**Computed values for boron-doped crystals that contain tin: change in volume per atom, density of states near the Fermi level and substitution energy**

Calculated change in volume per atom, density of states near the Fermi level and substitution energy are given for 7 boron-doped crystals that contain tin. The calculations were done with PBEsol in GPAW.

```
crystal	crystal structure	defect	change in volume (%)	DOS within 0.4 eV of the Fermi level (states/eV per atom)	substitution energy (eV)
Si4Ge5Sn	R3m	B-doped, cell of 30 atoms	-2.913	0.1	0.9
Si5Sn	P3m1	B-doped, cell of 36 atoms	-2.472	0.1	0.1
Ge3Sn	R3m	B-doped, cell of 28 atoms	-3.672	0.1	0.8
Si6Ge5Sn	P3m1	B-doped, cell of 36 atoms	-2.404	0.1	0.8
Ge3Sn2C	P3m1	B-doped, cell of 24 atoms	0.065	0.1	-1.4
Ge2Sn	P3m1	B-doped, cell of 24 atoms	-4.038	0.1	1.4
Si2Ge3Sn	P3m1	B-doped, cell of 24 atoms	-3.791	0.1	0.9
```

Crystals with a larger change in volume per atom mostly have a lower substitution energy. This is a tendency, not a strict rule. Against this tendency, the substitution energy of B-doped Si4Ge5Sn (0.9 eV) is higher than that of B-doped Ge3Sn (0.8 eV), although B-doped Si4Ge5Sn has a larger change in volume per atom (-2.913 % against -3.672 %). Of all entries, the substitution energy of B-doped Ge2Sn is highest (1.4 eV). That of B-doped Ge3Sn2C is lowest (-1.4 eV). Neutral defects are considered. The energies are for atoms exchanged with the pure elements.